## Net spin moment per atom and band gap on the k-point mesh of crystals of space group Pmc2_1

The following table covers 10 crystals of space group Pmc2_1 and gives their net spin moment per atom and band gap on the k-point mesh as calculated with r2SCAN in VASP. We relax all structures with PBE+U before these calculations. Gaps under 0.1 eV are given as zero.

```
crystal,net moment per atom (μB),gap on the k-point mesh (eV)
MnNi3B2O8,0.643,0.0
CaLuMn2O6,0.700,0.0
KTiMnO4,0.572,1.1
KNb2VO7,0.181,1.2
NaHfFeO4,0.000,1.2
MnTl4AgF9,0.200,1.4
LaYFe2O6,0.000,1.8
NaHfCrO4,0.428,2.3
Hf2MnCdO6,0.000,2.6
ScNiBO4,0.000,2.7
```

The band gap on the k-point mesh and the net spin moment per atom mostly move in opposite directions across the table. NaHfCrO4 and NaHfFeO4 go the other way. NaHfCrO4 has the larger band gap on the k-point mesh, 2.3 eV against 1.2 eV, and still its net spin moment per atom is larger, 0.428 μB against 0.000 μB.